What follows are 10 crystals of space group I-42d that contain tellurium with their formation energy and lattice parameter a. Every value comes from our own PET-OMAD-S calculations in UPET 0.3.1.

| crystal | formation energy (eV/atom) | a (Å) |
|---|---|---|
| LiInTe2 | -0.580 | 6.4131 |
| InCuTe2 | -0.213 | 6.1912 |
| ZnCdTe2 | -0.389 | 6.2993 |
| MgCdTe2 | -0.599 | 6.4614 |
| GaAgTe2 | -0.213 | 6.2848 |
| GaCuTe2 | -0.224 | 5.9971 |
| MgHgTe2 | -0.466 | 6.4514 |
| AlAgTe2 | -0.281 | 6.2995 |
| TlCuTe2 | -0.072 | 6.2560 |
| LiAlTe2 | -0.663 | 6.3140 |

No crystal in the table has a lattice parameter a above that of MgCdTe2 (6.4614 Å) or below that of GaCuTe2 (5.9971 Å). Where the lattice parameter a is larger, the formation energy is usually lower. An exception to watch for is MgHgTe2. Its lattice parameter a of 6.4514 Å is above the 6.3140 Å of LiAlTe2, and still its formation energy (-0.466 eV/atom) is higher than that of LiAlTe2 (-0.663 eV/atom). Another case is TlCuTe2 against GaCuTe2. With 6.2560 Å, TlCuTe2 has a larger lattice parameter a than GaCuTe2 with 5.9971 Å, and still the formation energy of TlCuTe2, -0.072 eV/atom, is higher than that of GaCuTe2, -0.224 eV/atom. AlAgTe2 and LiAlTe2 have nearly the same lattice parameter a, 6.2995 Å and 6.3140 Å, but clearly different values of the formation energy, -0.281 eV/atom and -0.663 eV/atom.